Calculations with MS2 in VASP give the density of states near the Fermi level and Fermi velocity of the 9 crystals that contain tungsten collected in the table. Before these calculations, the structures were relaxed with PBE. Unlike the other columns, the mean atomic mass was not calculated but taken from the formula.

```
crystal,structure,mean atomic mass (u),DOS within 0.2 eV of the Fermi level (states/eV per atom),mean Fermi velocity (×10⁵ m/s)
ZrWN2,R-3m,75.8,0.473,6.1
WMoN2,P3m1,77.0,0.664,3.6
WMoN2,P-6m2,77.0,0.534,6.3
VW,Cmmm,117.4,0.914,4.9
TiW2,Fmmm,138.5,0.973,4.5
WMo,Cmmm,139.9,0.513,7.8
WMo,CsCl type,139.9,0.491,6.3
RuW,P4/mmm,142.5,0.976,6.0
NbW2,Fmmm,153.5,0.449,8.0
```

No crystal in the table exceeds NbW2 in Fermi velocity, which reaches 8.0 ×10⁵ m/s there, and none falls below WMoN2 (P3m1), at 3.6 ×10⁵ m/s. There is a tendency for Fermi velocity and density of states near the Fermi level to run in opposite directions: a higher Fermi velocity generally comes with a lower density of states near the Fermi level. Compare RuW with WMoN2 (P3m1). The Fermi velocity of RuW is 6.0 ×10⁵ m/s, that of WMoN2 (P3m1) 3.6 ×10⁵ m/s, and yet the density of states near the Fermi level of RuW (0.976 states/eV per atom) is higher than that of WMoN2 (P3m1) (0.664 states/eV per atom). ZrWN2 and RuW have nearly the same Fermi velocity (6.1 ×10⁵ m/s and 6.0 ×10⁵ m/s), but clearly different density of states near the Fermi level (0.473 states/eV per atom and 0.976 states/eV per atom).